# Density and estimated Vickers hardness for a set of crystals of three elements

Below are 12 crystals of three elements. Their density and estimated Vickers hardness come from SevenNet-l3i5+D3(BJ) calculations run in SevenNet 0.13.0. Unlike the other columns, the mean atomic mass comes from the formula, not from the calculations.

```
crystal   structure  density (g/cm³)  estimated Vickers hardness (GPa)  mean atomic mass (u)
Al3In2P5        R3m             3.50                              5.16                  46.5
Ge3Sn3N8       Imm2             6.91                             14.23                  49.0
Ga2InN3      P6_3mc             6.37                             10.81                  49.4
Al4SbAs3         Cm             3.84                              4.01                  56.8
GaIn3N4       P-43m             6.67                              8.42                  58.8
GaIn4N5         I-4             6.69                              8.04                  59.9
GaInP2         P3m1             4.49                              4.90                  61.6
AlInAs2       I-42d             4.73                              3.85                  72.9
Ga2InAs3     P6_3mc             5.34                              3.75                  79.8
In2AsP        P-4m2             5.15                              4.22                  83.9
GaIn5As6         Cm             5.48                              3.35                  91.1
GaIn5Sb6         Cm             5.60                              1.86                 114.5
```

In most cases a crystal whose estimated Vickers hardness is higher than another's has a mean atomic mass that is lower. Compare Ga2InN3 and Al3In2P5: the estimated Vickers hardness is 10.81 GPa for Ga2InN3 and 5.16 GPa for Al3In2P5, while the mean atomic mass is 49.4 u and 46.5 u. So here the higher estimated Vickers hardness goes with the higher mean atomic mass. Averaged over the 4 crystals that contain nitrogen, the estimated Vickers hardness is 10.38 GPa. Over the rest it is 3.89 GPa.